### Volume per atom and density for crystals that contain carbon

Below are volume per atom and density for 6 crystals that contain carbon. The values were computed with PBEsol, using CP2K 2026.2. The column of mean atomic mass follows directly from each formula.

| crystal | structure | volume per atom (Å³) | mean atomic mass (u) | density (g/cm³) |
|---|---|---|---|---|
| Ta6C5 | C2/m | 11.8 | 104.2 | 14.71 |
| HfNbCN | P4/mmm | 11.3 | 74.4 | 10.89 |
| ZrC | rock salt | 12.9 | 51.6 | 6.65 |
| MoSiC2 | P6_3mc | 11.5 | 37.0 | 5.32 |
| TiSi4C5 | R3m | 10.9 | 22.0 | 3.36 |
| SiC | rock salt | 8.3 | 20.0 | 4.00 |

Volume per atom ranges from 8.3 Å³ for SiC to 12.9 Å³ for ZrC. Volume per atom and mean atomic mass tend to rise together: where volume per atom is larger, mean atomic mass is mostly higher.

Compare ZrC and Ta6C5: volume per atom 12.9 Å³ against 11.8 Å³, mean atomic mass 51.6 u against 104.2 u. Here the larger volume per atom comes with a mean atomic mass that is lower. The mean volume per atom is 10.2 Å³ among the 3 crystals that contain silicon and 12.0 Å³ among the others.